For 13 point defects in crystals that contain tin we tabulate the change in volume per atom and distance to the site's neighbours. These are computed results, obtained with MACE-MPA-0 using MACE 0.3.16.

| crystal | crystal structure | defect | change in volume (%) | mean distance to neighbours (Å) |
|---|---|---|---|---|
| Si5Sn3 | Amm2 | Ga-doped, cell of 32 atoms | -1.77 | 2.53 |
| Si3Ge2SnN8 | Pm | 11.1% In | 2.81 | 2.13 |
| Al2Ga2SnO8 | C2/m | 12.5% P | 10.48 | 2.61 |
| SnP | rock salt | Ge-doped, cell of 32 atoms | 0.83 | 2.83 |
| Cu3Ag3Sn2 | Pmm2 | 16.7% Au | 0.25 | 2.93 |
| MnNi2Sn | Heusler | 12.5% Mg | 0.57 | 2.67 |
| SnO2 | Cmmm | 12.5% P, −2.4% biaxial strain in the (110) plane | 13.88 | 2.28 |
| BeSnAsP | Cc | B-doped, cell of 32 atoms | -1.52 | 2.11 |
| SnSiO4 | Cmmm | 12.5% N | 1.05 | 2.03 |
| Si9Sn | R3m | Sb-doped, cell of 40 atoms | -0.19 | 2.60 |
| GeSn | wurtzite | 12.5% Sb | 2.70 | 2.81 |
| Hf2SiSnO8 | I-4m2 | Bi-doped, cell of 24 atoms | 3.64 | 2.20 |
| GeSnO4 | P2_1/c | 16.7% In | 0.08 | 2.14 |

The largest distance to the site's neighbours in the table belongs to Cu3Ag3Sn2 with 16.7% Au, at 2.93 Å, and the smallest to SnSiO4 with 12.5% N, at 2.03 Å. Knowing the change in volume per atom of a crystal here tells us little about its distance to the site's neighbours. Averaged over the 5 crystals that contain oxygen, the distance to the site's neighbours is 2.25 Å. For the remaining crystals it is 2.58 Å.